For 8 point defects in crystals that contain oxygen, the table reports change in volume per atom and distance to the site's neighbours as obtained from calculations with PBEsol. These calculations were carried out in the unnamed plane-wave code.

| crystal | crystal structure | defect | change in volume (%) | mean distance to neighbours (Å) |
|---|---|---|---|---|
| MgCu2O3 | Pmmn | Na-doped, cell of 48 atoms | 1.2 | 2.298 |
| NiO | R-3m | Hf-doped, cell of 28 atoms | 3.7 | 2.108 |
| LaTiO3 | Pnma | Zr-doped, cell of 40 atoms | 2.1 | 2.074 |
| In2CdO4 | spinel | 12.5% Ga | -2.4 | 2.036 |
| ZnWO4 | P2/c | 6.25% N | 0.6 | 2.030 |
| SrTiO3 | I4/mcm | Pt-doped, cell of 40 atoms | 0.3 | 1.983 |
| GaBiTeO6 | P312 | Al-doped, cell of 54 atoms | -0.5 | 1.920 |
| MgZn7O8 | Amm2 | Al-doped, cell of 32 atoms | -0.1 | 1.803 |

The data show a tendency for the change in volume per atom and the distance to the site's neighbours to move together. A crystal with a larger change in volume per atom mostly has a larger distance to the site's neighbours. The trend does not hold for Pt-doped SrTiO3 relative to In2CdO4 with 12.5% Ga. The change in volume per atom is larger for Pt-doped SrTiO3 (0.3 %) than for In2CdO4 with 12.5% Ga (-2.4 %). The distance to the site's neighbours of Pt-doped SrTiO3 (1.983 Å) is nonetheless smaller than that of In2CdO4 with 12.5% Ga (2.036 Å). At 3.7 %, the change in volume per atom of Hf-doped NiO is the largest in the set. At -2.4 %, that of In2CdO4 with 12.5% Ga is the smallest.